**Calculated mean nearest-neighbour distance, minimum direct gap and effective hole mass of crystals of space group P-4m2**

Below are 11 crystals of space group P-4m2. For each, mean nearest-neighbour distance, minimum direct gap and effective hole mass were calculated with r2SCAN, using VASP.

```
crystal      mean nearest-neighbour distance (Å)  minimum direct gap (eV)  hole mass (mₑ)
Ga3InP4                                   2.3909                      1.8             0.2
Al2CO                                     1.9239                      1.8             0.7
Al2CS                                     2.0665                      1.8             0.5
Hf3GeO8                                   1.9912                      1.7             1.4
Zn4Te3Se                                  2.5835                      1.6             0.2
Y3AgAs2Te2                                2.8111                      1.6             1.0
MgHgS2                                    2.4787                      1.5             0.4
Sc3AgAs2Te2                               2.6970                      1.3             1.4
Cd2SeS                                    2.5839                      1.2             0.3
CdSnS2                                    2.6253                      1.1             0.8
Al2SbAs                                   2.5365                      1.1             0.2
```

Where the minimum direct gap is larger, the mean nearest-neighbour distance is mostly smaller. Compare Y3AgAs2Te2 and Al2SbAs. For Y3AgAs2Te2, the minimum direct gap is 1.6 eV, for Al2SbAs it is 1.1 eV. So the minimum direct gap of Y3AgAs2Te2 is larger. But the mean nearest-neighbour distance of Y3AgAs2Te2, 2.8111 Å, is larger than that of Al2SbAs, 2.5365 Å.